**Table of band gap and electron affinity for films with (110) faces**

The band gap and electron affinity of 15 films with (110) faces were calculated with WC in GPAW 26.7.0 and are tabulated below. The calculations use structures relaxed earlier with PBEsol.

\begin{tabular}{lrrrr}
\hline
crystal & crystal structure & film & band gap (eV) & electron affinity (eV) \\
\hline
InTe(110) & C2/m & 12.4 Å & 0.2 & 4.785 \\
InSb(110) & zinc blende & 18.4 Å & 0.4 & 4.006 \\
BP(110) & zinc blende & 8.0 Å & 0.5 & 4.974 \\
HgSe(110) & – & 9 Å, Se at the surface & 0.6 & 4.727 \\
InCuSe2(110) & I-42d & 8.2 Å & 0.7 & 4.190 \\
In2Tl3I5(110) & – & 15 Å, In at the surface & 0.9 & 4.151 \\
InP(110) & zinc blende & 18.7 Å & 0.9 & 4.260 \\
Pb2SeS(110) & P4/mmm & 12.0 Å & 0.9 & 3.483 \\
SiGe(110) & zinc blende & 9.8 Å, H-capped & 1.1 & 3.325 \\
MgZnO2(110) & – & 8 Å, Zn at the surface & 1.3 & 3.285 \\
CdS(110) & zinc blende & 10.3 Å & 1.6 & 4.443 \\
K2Tl3I5(110) & – & 15 Å, K at the surface & 1.7 & 3.156 \\
BN(110) & zinc blende & 10.2 Å & 2.4 & 4.137 \\
Li2S(110) & antifluorite & 12.0 Å & 3.5 & 1.883 \\
NaCl(110) & rock salt & 9.9 Å & 4.3 & 1.892 \\
\hline
\end{tabular}

A larger band gap tends to go with a smaller electron affinity. Although the band gap of CdS(110) is larger than that of InSb(110) (1.6 eV against 0.4 eV), its electron affinity is larger (4.443 eV against 4.006 eV). A second deviation occurs between BN(110) and SiGe(110), where the larger band gap belongs to BN(110) (2.4 eV against 1.1 eV) but the electron affinity of BN(110), 4.137 eV, is larger than that of SiGe(110), 3.325 eV. Among these crystals the band gap is largest for NaCl(110) (4.3 eV) and smallest for InTe(110) (0.2 eV).